Here are ionisation energy and mean nearest-neighbour distance of 7 films that contain tellurium. Every number comes from a PBE calculation in GPAW.

<table>
<tr><th>crystal</th><th>crystal structure</th><th>film</th><th>ionisation energy (eV)</th><th>mean nearest-neighbour distance (Å)</th></tr>
<tr><td>SrTe2(001)</td><td>Pa-3</td><td>4.0 Å</td><td>4.5</td><td>2.9752</td></tr>
<tr><td>CdSn2Te2Se(010)</td><td>P2_1/m</td><td>8.8 Å</td><td>4.8</td><td>2.8273</td></tr>
<tr><td>As2Te3(100)</td><td>C2/m</td><td>20.9 Å</td><td>4.8</td><td>2.7408</td></tr>
<tr><td>Ga4TeSe5(010)</td><td>–</td><td>12 Å, Te at the surface</td><td>5.2</td><td>2.4231</td></tr>
<tr><td>Cd2TeSe(110)</td><td>–</td><td>9 Å, Te at the surface</td><td>5.3</td><td>2.6666</td></tr>
<tr><td>Cd5Te2Se3(100)</td><td>Imm2</td><td>6.8 Å</td><td>5.5</td><td>2.6676</td></tr>
<tr><td>Mg3Cd3Te2SeS3(10-10)</td><td>P31m</td><td>19.5 Å</td><td>5.9</td><td>2.5370</td></tr>
</table>

Mean nearest-neighbour distance and ionisation energy run against each other here: a larger mean nearest-neighbour distance mostly comes with a lower ionisation energy. Compare Cd5Te2Se3(100) with Ga4TeSe5(010): mean nearest-neighbour distance 2.6676 Å against 2.4231 Å, so Cd5Te2Se3(100) has the larger mean nearest-neighbour distance. Its ionisation energy, 5.5 eV, is still higher than the 5.2 eV of Ga4TeSe5(010).